# Calculated minimum direct gap, electron affinity and ionisation energy for films that contain nitrogen

The table lists minimum direct gap, electron affinity and ionisation energy for 6 films that contain nitrogen. All values were calculated with LDA in CP2K 2026.2. Before these calculations, each structure was relaxed with HSE06.

```
crystal        crystal structure    film  minimum direct gap (eV)  electron affinity (eV)  ionisation energy (eV)
ZrZnN2(11-20)               P3m1   6.5 Å                    2.269                   2.662                    4.80
La2SeNF(110)                C2/m  11.4 Å                    2.024                   2.808                    4.71
Mg3N2(10-10)            P6_3/mmc  12.0 Å                    0.364                   3.318                    3.68
ZnAlNO(100)               Pca2_1   5.5 Å                    2.116                   3.579                    5.68
HC2N3(110)                Cmc2_1   7.7 Å                    3.441                   3.847                    6.96
Zn2GaNO2(100)             Cmc2_1   4.8 Å                    1.662                   4.142                    5.80
```

Sort the rows by electron affinity, and the ionisation energy mostly rises along with it. Exceptions exist. Take Mg3N2(10-10): its electron affinity, 3.318 eV, is larger than that of ZrZnN2(11-20), 2.662 eV. Yet its ionisation energy, 3.68 eV, is lower than that of ZrZnN2(11-20), 4.80 eV. Zn2GaNO2(100) has the largest electron affinity in the table, 4.142 eV. ZrZnN2(11-20) has the smallest electron affinity, 2.662 eV.